## Net spin moments per atom for a set of crystals of space group I4/m

Below are calculated net spin moments per atom for 9 crystals of space group I4/m. The calculations used PBEsol and ran in Quantum ESPRESSO 7.5. The structures themselves were not relaxed here. That was done before, with PBE. The mean atomic mass is bookkeeping. It follows from the formula of each crystal. Not every crystal here may be possible to make. Calculations of this kind cannot settle that, and some of these crystals exist only on paper.

<table>
<tr><th>crystal</th><th>net moment per atom (μB)</th><th>mean atomic mass (u)</th></tr>
<tr><td>Sr2CuWO6</td><td>0.079</td><td>51.9</td></tr>
<tr><td>CrAu4</td><td>0.757</td><td>168.0</td></tr>
<tr><td>MnAu4</td><td>0.836</td><td>168.6</td></tr>
<tr><td>Sr2NbRuO6</td><td>0.099</td><td>46.5</td></tr>
<tr><td>VAu4</td><td>0.398</td><td>167.8</td></tr>
<tr><td>Sr2HfRuO6</td><td>0.200</td><td>55.1</td></tr>
<tr><td>Sr2RuPbO6</td><td>0.246</td><td>58.0</td></tr>
<tr><td>Na4IrO4</td><td>0.333</td><td>38.7</td></tr>
<tr><td>ZrRuPb2O6</td><td>0.199</td><td>70.3</td></tr>
</table>

- At the top for net spin moment per atom stands MnAu4, with 0.836 μB. At the bottom stands Sr2CuWO6, with 0.079 μB.
- As a rule, the net spin moment per atom goes up with the mean atomic mass. It is a tendency, not a law.
- Not every crystal fits. ZrRuPb2O6 has a higher mean atomic mass than Na4IrO4, 70.3 u against 38.7 u. Yet its net spin moment per atom is smaller, 0.199 μB against 0.333 μB.